### Crystals of three elements: density of states near the Fermi level and mean nearest-neighbour distance

Using SIESTA 5.4.2 at the WC level, we have calculated the density of states near the Fermi level and mean nearest-neighbour distance of 8 crystals of three elements, and the table below sets them side by side.

| crystal | structure | DOS within 0.2 eV of the Fermi level (states/eV per atom) | mean nearest-neighbour distance (Å) |
|---|---|---|---|
| TaAgO3 | cubic perovskite | 1.32 | 2.15 |
| LaAgO3 | cubic perovskite | 0.18 | 2.20 |
| LaRh3B | Pm-3m | 0.74 | 2.30 |
| NiCuSb2 | P-3m1 | 0.38 | 2.57 |
| Ni3Pd3Sn2 | Pm | 0.53 | 2.64 |
| Ta2CuAu | Pmmm | 0.74 | 2.75 |
| AsTe2I | Pmma | 0.40 | 2.86 |
| InAu2Pd | I-4m2 | 0.39 | 2.90 |

The mean nearest-neighbour distance is largest for InAu2Pd, where it reaches 2.90 Å, and smallest for TaAgO3, where it comes to 2.15 Å. For these crystals, knowing the density of states near the Fermi level tells us little about the mean nearest-neighbour distance, since the two are not clearly related here.